For 12 crystals of space group I-4m2 we calculated the elastic constant C13, elastic constant C12 and effective hole mass with r2SCAN in VASP 6.6.1, and the table collects the results.

<table>
<tr><th>crystal</th><th>C13 (GPa)</th><th>C12 (GPa)</th><th>hole mass (mₑ)</th></tr>
<tr><td>AlIn4Sb5</td><td>35.1</td><td>19.9</td><td>0.06</td></tr>
<tr><td>AlGa2As3</td><td>52.4</td><td>25.2</td><td>0.17</td></tr>
<tr><td>AlIn4As5</td><td>47.2</td><td>26.1</td><td>0.09</td></tr>
<tr><td>In3As2P</td><td>47.8</td><td>26.6</td><td>0.07</td></tr>
<tr><td>Al2GaAs3</td><td>53.9</td><td>26.8</td><td>0.22</td></tr>
<tr><td>Ga3AsP2</td><td>57.9</td><td>26.8</td><td>0.19</td></tr>
<tr><td>In3AsP2</td><td>50.7</td><td>27.6</td><td>0.12</td></tr>
<tr><td>AlIn4P5</td><td>55.9</td><td>30.7</td><td>0.22</td></tr>
<tr><td>Ga2BAsP2</td><td>64.4</td><td>34.1</td><td>0.22</td></tr>
<tr><td>Mg3Hg2S5</td><td>53.2</td><td>36.7</td><td>0.60</td></tr>
<tr><td>AlIn2N3</td><td>134.4</td><td>62.9</td><td>0.28</td></tr>
<tr><td>ZrHfSiGeO8</td><td>151.5</td><td>79.2</td><td>2.69</td></tr>
</table>

The effective hole mass and the elastic constant C12 mostly go up together here. Where the effective hole mass is larger, the elastic constant C12 is usually higher too. One pair that breaks the pattern is AlGa2As3 and In3As2P. The effective hole mass of AlGa2As3 is 0.17 mₑ and that of In3As2P is 0.07 mₑ, yet the elastic constant C12 of AlGa2As3, 25.2 GPa, is lower than the 26.6 GPa of In3As2P. The effective hole mass spans from 0.06 mₑ for AlIn4Sb5 up to 2.69 mₑ for ZrHfSiGeO8. Here is a nice series: AlIn4P5 0.22 mₑ, AlIn4As5 0.09 mₑ, AlIn4Sb5 0.06 mₑ. One element moves down its group, and the effective hole mass shrinks with each step.